**Mean nearest-neighbour distance and density across crystals that contain molybdenum**

Using UPET with PET-MAD-S 1.6, we calculated the mean nearest-neighbour distance and density of 9 crystals that contain molybdenum. The table summarises these values. Unlike the other columns, the mean atomic mass needs no calculation of the crystal. The formula fixes it.

| crystal | mean nearest-neighbour distance (Å) | mean atomic mass (u) | density (g/cm³) |
|---|---|---|---|
| TaNb2Mo3 (P4/mmm) | 2.7937 | 109.10 | 10.8 |
| TaMo (P4/mmm) | 2.7783 | 138.45 | 13.6 |
| W2Mo (P-3m1) | 2.7366 | 154.54 | 16.2 |
| W3Mo2 (C2/m) | 2.7334 | 148.68 | 15.6 |
| TiCo3Ru3Mo (P4mm) | 2.5496 | 77.98 | 10.2 |
| TiNbMoSi6 (P2) | 2.5343 | 45.03 | 5.4 |
| ZrMoS5 (I4mm) | 2.2891 | 49.64 | 2.3 |
| Mo2As2O (R-3m) | 2.1176 | 71.55 | 6.0 |
| WMoO5 (I4mm) | 1.8669 | 51.40 | 4.8 |

There is a general tendency for the density to be higher in crystals whose mean nearest-neighbour distance is larger. Compare TaNb2Mo3 with W2Mo. Although the mean nearest-neighbour distance of TaNb2Mo3 (2.7937 Å) is larger than that of W2Mo (2.7366 Å), the density of TaNb2Mo3 (10.8 g/cm³) is lower than that of W2Mo (16.2 g/cm³). Among these crystals, TaNb2Mo3 has the largest mean nearest-neighbour distance, at 2.7937 Å, and WMoO5 the smallest mean nearest-neighbour distance, at 1.8669 Å.